**Computed minimum optical phonon frequency and mean nearest-neighbour distance, crystals of space group P2_13**

Calculated minimum optical phonon frequency and mean nearest-neighbour distance for 10 crystals of space group P2_13 are tabulated here. Method: PET-OMAD-S, program: UPET. The atomic mass column is taken from the formula and was not calculated.

| crystal | min. optical phonon at Γ (cm⁻¹) | mean atomic mass (u) | mean nearest-neighbour distance (Å) |
|---|---|---|---|
| PdBiSe | 47.12 | 131.46 | 2.64 |
| IrAsSe | 112.11 | 115.37 | 2.46 |
| PdSbS | 67.19 | 86.75 | 2.51 |
| GaRh | 94.05 | 86.32 | 2.51 |
| NiSbS | 88.94 | 70.84 | 2.40 |
| SnSO | 106.27 | 55.59 | 2.29 |
| NiAsS | 110.70 | 55.23 | 2.31 |
| Na3PSe3 | 50.51 | 48.12 | 2.58 |
| ZrSO | 132.07 | 46.43 | 2.24 |
| NiSi | 116.93 | 43.39 | 2.34 |

The minimum optical phonon frequency is highest for ZrSO and lowest for PdBiSe, at 132.07 cm⁻¹ and 47.12 cm⁻¹. The minimum optical phonon frequency tends to fall as the mean nearest-neighbour distance rises, with some exceptions. Not every pair follows this. For IrAsSe the mean nearest-neighbour distance is 2.46 Å, for SnSO it is 2.29 Å, yet the minimum optical phonon frequency of IrAsSe, at 112.11 cm⁻¹, is higher than the 106.27 cm⁻¹ of SnSO. Of the entries, 3 contain selenium. Their minimum optical phonon frequency averages 69.91 cm⁻¹, that of the others 102.31 cm⁻¹.